# Crystals of space group Pnma: density, volume per atom and formation energy

The table lists the density, volume per atom and formation energy of 7 crystals of space group Pnma, calculated with SevenNet-l3i5 in SevenNet 0.13.0. The mean atomic mass is not a calculated result. It follows from the formula.

| crystal | density (g/cm³) | volume per atom (Å³) | formation energy (eV/atom) | mean atomic mass (u) |
|---|---|---|---|---|
| Li2HClO | 1.44 | 15.345 | -1.6806 | 13.3 |
| Ni2Ge | 8.88 | 11.849 | -0.3269 | 63.3 |
| CuAsO | 5.75 | 14.861 | -0.3443 | 51.5 |
| MnB | 6.39 | 8.546 | -0.2996 | 32.9 |
| CoP | 6.53 | 11.437 | -0.6246 | 45.0 |
| NaMgF3 | 2.96 | 11.695 | -3.2780 | 20.9 |
| ZrP2 | 5.02 | 16.898 | -0.9866 | 51.1 |

- The highest formation energy belongs to MnB, at -0.2996 eV/atom. The lowest belongs to NaMgF3, at -3.2780 eV/atom.
- Density and formation energy mostly rise together: a higher density usually means a higher formation energy.
- Counterexample: Ni2Ge and MnB. Density: 8.88 g/cm³ and 6.39 g/cm³. Formation energy: -0.3269 eV/atom and -0.2996 eV/atom. So Ni2Ge has the higher density and yet the lower formation energy.